# Calculated density of states near the Fermi level and mean nearest-neighbour distance for films with (001) faces

Here you find calculated density of states near the Fermi level and mean nearest-neighbour distance for 9 films with (001) faces. The method is PBE, and the program is Quantum ESPRESSO.

| crystal | crystal structure | film | DOS within 0.2 eV of the Fermi level (states/eV per atom) | mean nearest-neighbour distance (Å) |
|---|---|---|---|---|
| Nb5Sb4(001) | I4/m | 7.1 Å | 0.9 | 2.77 |
| Nb4AlTe8(001) | F-43m | 5.6 Å | 1.0 | 2.73 |
| PtW(001) | Pmma | 5.0 Å | 0.8 | 2.73 |
| Tc(001) | fcc | 7.7 Å | 1.3 | 2.64 |
| In2Ni3Bi2(001) | C2/m | 5.2 Å | 0.6 | 2.58 |
| WSi2(001) | I4/mmm | 11.8 Å | 0.5 | 2.57 |
| Hf2TaC3(001) | I4/mmm | 13.7 Å | 0.2 | 2.22 |
| Zr3Ti2C5(001) | – | 12 Å, Ti at the surface | 0.2 | 2.20 |
| NiB(001) | Cmcm | 8.9 Å | 0.3 | 1.94 |

As a rule, a higher density of states near the Fermi level comes with a larger mean nearest-neighbour distance. There may be exceptions. Compare Tc(001) (density of states near the Fermi level 1.3 states/eV per atom, mean nearest-neighbour distance 2.64 Å) with Nb5Sb4(001) (density of states near the Fermi level 0.9 states/eV per atom, mean nearest-neighbour distance 2.77 Å). Tc(001) has the higher density of states near the Fermi level, yet the smaller mean nearest-neighbour distance.